**Computed minimum optical phonon frequency and density across crystals that contain zirconium**

Calculated with MACE-MPA-0+D3(BJ) in MACE 0.3.16, the minimum optical phonon frequency and density of 15 crystals that contain zirconium are collected in the table below. The mean atomic mass column is derived from each formula rather than computed.

```
crystal     structure  min. optical phonon at Γ (cm⁻¹)  density (g/cm³)  mean atomic mass (u)
ZrHf3Se2S6         Cm                            23.34              6.1                    81
KScZr2O6       P4/mmm                          −315.50              4.3                    36
Zr3HfS8          Amm2                            50.24              4.8                    59
Zr2HfSnO8         I-4                            19.43              7.3                    51
ZrHfTi2S8        Pmm2                           −68.90              4.0                    52
ZrTiPb2O6          Cm                            26.40              7.7                    65
Sc4ZrHfO10       Amm2                           102.63              4.6                    38
Zr2HfSiO8       P-4m2                          −248.08              6.6                    43
ZrTiPb2O6       Fm-3m                          −146.84              8.0                    65
ZrHf3O8          Pmm2                            66.67              9.3                    63
ZrGeO4          P-4m2                           −88.90              5.8                    38
ZrZnAl2N4          Pm                           115.39              4.6                    33
ZrHfO4         P2_1/c                            85.58              7.2                    56
Zr3HfS8         P-4m2                           −28.15              4.8                    59
ZrSnPb2O6        Amm2                           −88.31              8.3                    72
```

The density and the minimum optical phonon frequency vary here without an evident connection. The minimum optical phonon frequency ranges from −315.50 cm⁻¹ for KScZr2O6 to 115.39 cm⁻¹ for ZrZnAl2N4. The table reports imaginary phonon frequencies as negative numbers. Where one appears, the structure is not stable in this form.